Table of mean nearest-neighbour distance and work function for films that contain thorium

This table holds calculated values for 9 films that contain thorium. It gives their mean nearest-neighbour distance and work function. PBEsol in the unnamed plane-wave code was used.

| crystal | crystal structure | film | mean nearest-neighbour distance (Å) | work function (eV) |
|---|---|---|---|---|
| ThHg2(11-20) | – | 7 Å, Hg at the surface | 3.028 | 4.1 |
| Th5Ni4Pd6Si10(100) | – | 10 Å, Ni at the surface | 2.475 | 4.0 |
| Th2Sn3Pb3(111) | – | 11 Å, Sn at the surface | 3.249 | 3.9 |
| ThTl3(111) | Cu3Au type | 11.0 Å | 3.251 | 3.8 |
| Th2Cd3Ag3(0001) | – | 10 Å, Ag at the surface | 2.933 | 3.7 |
| ThLa2Cd6(11-20) | – | 8 Å, La at the surface | 3.026 | 3.7 |
| ThSb(001) | – | 13 Å, Sb at the surface | 3.120 | 3.7 |
| ThPdSn(110) | half-Heusler | 7.1 Å | 2.810 | 3.6 |
| Th3Na(111) | Cu3Au type | 11.4 Å | 3.369 | 3.5 |

The mean nearest-neighbour distance and the work function show no clear relation in this table. The mean nearest-neighbour distance ranges from 2.475 Å for Th5Ni4Pd6Si10(100) to 3.369 Å for Th3Na(111).